# Crystals that contain tin: minimum optical phonon frequency, density, mean nearest-neighbour distance and maximum zone-centre phonon frequency without LO shift

The table below lists the minimum optical phonon frequency, density, mean nearest-neighbour distance and maximum zone-centre phonon frequency without LO shift of 17 crystals that contain tin. All values were calculated with PET-OMat-S in UPET.

| crystal | min. optical phonon at Γ (cm⁻¹) | density (g/cm³) | mean nearest-neighbour distance (Å) | max. phonon at Γ, no LO shift (cm⁻¹) |
|---|---|---|---|---|
| CoGeSnO4 (Pm) | −83.40 | 4.3 | 1.932 | 718.3 |
| Mg2SnSe2S (I4mm) | −84.82 | 4.3 | 2.662 | 256.4 |
| Ca2TiSnO6 (P4/mmm) | −169.76 | 4.5 | 2.117 | 786.7 |
| Si2Ge3Sn2C (R3m) | 35.40 | 4.8 | 2.391 | 534.3 |
| Ge3Sn (Cmcm) | 39.05 | 5.2 | 2.537 | 256.4 |
| SrSn2PbSe6 (P4/mmm) | −83.71 | 5.6 | 2.866 | 202.3 |
| Sn3TeSeS (Imm2) | −84.39 | 5.7 | 2.931 | 163.1 |
| Sn6Se5S (C2/m) | −49.39 | 5.8 | 2.978 | 149.5 |
| Al4Cu4PdSn (Cm) | 85.76 | 6.4 | 2.500 | 370.3 |
| Sn3N4 (I-43d) | 79.65 | 6.4 | 2.076 | 681.4 |
| Zr6GaSn (P-6m2) | 87.97 | 7.1 | 3.079 | 208.8 |
| Zn3Ag3Sn2 (Pmm2) | 25.20 | 8.0 | 2.827 | 160.6 |
| In4Ni5Sn (Cm) | 50.11 | 8.5 | 2.580 | 235.2 |
| Mn3Ni3Sn2 (P4mm) | 107.31 | 8.7 | 2.644 | 261.6 |
| LiCdAuSn (F-43m) | 73.83 | 9.1 | 2.958 | 226.5 |
| CuAuPd2Sn2 (P-3m1) | 34.78 | 11.2 | 2.753 | 156.1 |
| Mn2ReSn (Heusler) | 80.49 | 12.3 | 2.632 | 239.7 |

Comparing any two crystals in the table, the one with the higher minimum optical phonon frequency will usually have the higher density too. This is a general pattern rather than a rule without exceptions. We can see an exception when we compare Al4Cu4PdSn with CuAuPd2Sn2. Al4Cu4PdSn has the higher minimum optical phonon frequency (85.76 cm⁻¹ against 34.78 cm⁻¹), and yet its density of 6.4 g/cm³ is lower than the 11.2 g/cm³ of CuAuPd2Sn2. Likewise, Zr6GaSn and LiCdAuSn do not fit the tendency. The minimum optical phonon frequency of Zr6GaSn (87.97 cm⁻¹) is higher than that of LiCdAuSn (73.83 cm⁻¹), while the density of Zr6GaSn (7.1 g/cm³) is lower than the density of LiCdAuSn (9.1 g/cm³). For Si2Ge3Sn2C the minimum optical phonon frequency is 35.40 cm⁻¹, and for CuAuPd2Sn2 it is 34.78 cm⁻¹, which is very close. The density of the two is not close at all: 4.8 g/cm³ compared with 11.2 g/cm³. If we pick out the 4 crystals that contain selenium, their mean minimum optical phonon frequency comes to −75.58 cm⁻¹. The others have a mean minimum optical phonon frequency of 34.34 cm⁻¹. The crystal with the highest minimum optical phonon frequency is Mn3Ni3Sn2 (107.31 cm⁻¹), and the one with the lowest minimum optical phonon frequency is Ca2TiSnO6 (−169.76 cm⁻¹). Let us look at the signs in the table. A frequency with a minus sign is an imaginary frequency, and its presence means that this form of the structure is not stable.